Table of density of states near the Fermi level and work function for films with (001) faces

For 13 films with (001) faces, the density of states near the Fermi level and work function were calculated with r2SCAN using VASP and are given below.

| crystal | crystal structure | film | DOS within 0.2 eV of the Fermi level (states/eV per atom) | work function (eV) |
|---|---|---|---|---|
| ThB12(001) | Fm-3m | 7.6 Å | 0.4 | 4.96 |
| Ta8Au(001) | I4/mmm | 6.8 Å | 1.0 | 4.06 |
| Nb4O5(001) | P4_2/nmc | 7.2 Å | 0.2 | 4.15 |
| Ga2Cu(001) | P4/mmm | 5.8 Å | 0.5 | 4.54 |
| Ni3Sn2Bi2(001) | C2/m | 15.7 Å | 0.5 | 4.16 |
| MgZn2(001) | C2/c | 7.2 Å | 0.3 | 3.86 |
| YAs(001) | rock salt | 11.5 Å | 0.0 | 3.89 |
| HfNi2Si(001) | Pmma | 6.0 Å | 0.8 | 4.21 |
| CsO2(001) | I4/mmm | 10.7 Å | 2.5 | 4.37 |
| NiAs2(001) | Pnnm | 7.1 Å | 0.5 | 5.00 |
| Hf2Ta3(001) | C2/m | 5.8 Å | 1.2 | 3.42 |
| FeNi(001) | Pmma | 4.3 Å | 0.6 | 4.66 |
| MoO2(001) | Fd-3m | 6.1 Å | 0.3 | 5.09 |

In the present data, the density of states near the Fermi level and the work function are not related in any evident way. The density of states near the Fermi level ranges from 0.0 states/eV per atom for YAs(001) to 2.5 states/eV per atom for CsO2(001).